# Calculated mean nearest-neighbour distance and minimum direct gap for crystals that contain sulfur

Using SIESTA with vdW-DF-C09, we obtained the mean nearest-neighbour distance and minimum direct gap of 11 crystals that contain sulfur, listed in the table below.

```
crystal              mean nearest-neighbour distance (Å)  minimum direct gap (eV)
KYS2 (R-3m)                                       2.8443                    2.823
Mg2SeS (P3m1)                                     2.5053                    2.641
Na2S (antifluorite)                               2.8318                    2.522
YTlS2 (R-3m)                                      2.8465                    2.377
AlPS4 (I222)                                      2.1256                    2.228
W2Se3S (P3m1)                                     2.5079                    1.353
HfSeS (P-3m1)                                     2.6062                    1.064
Mg5Te4S (I4/mmm)                                  2.7905                    0.888
SnSeS (Cm)                                        2.6542                    0.616
Sn4Se3S (Pm)                                      2.7606                    0.561
In4Te2SeS (P3m1)                                  2.7331                    0.159
```

The mean nearest-neighbour distance is largest for YTlS2 at 2.8465 Å and smallest for AlPS4 at 2.1256 Å. The minimum direct gap and the mean nearest-neighbour distance show no clear relation in this table.